For 10 crystals of space group C2/m that contain sulfur, the band gaps given here were obtained from PBE calculations carried out with GPAW. The calculations start from structures that had already been relaxed with PBEsol. The mean atomic mass needs no calculation of the crystal and is obtained from the formula alone.

| crystal | band gap (eV) | mean atomic mass (u) |
|---|---|---|
| Na2PS3 | 2.74 | 28.86 |
| RbCu3S2 | 0.54 | 56.70 |
| KCu3S2 | 0.52 | 48.98 |
| Pb6Te3Se2S | 0.45 | 151.33 |
| NaCu3S2 | 0.32 | 46.29 |
| PtSn3Se4S4 | 0.31 | 82.94 |
| ZnCuS2 | 0.00 | 48.26 |
| ZrTi2MoS8 | 0.00 | 44.95 |
| Ti3SiS8 | 0.00 | 35.68 |
| Ti2NbMoS8 | 0.00 | 45.09 |

In the series NaCu3S2 0.32 eV, KCu3S2 0.52 eV, RbCu3S2 0.54 eV, each step down the group brings an increase in the band gap. The mean atomic mass and the band gap show no clear relation to each other in this table.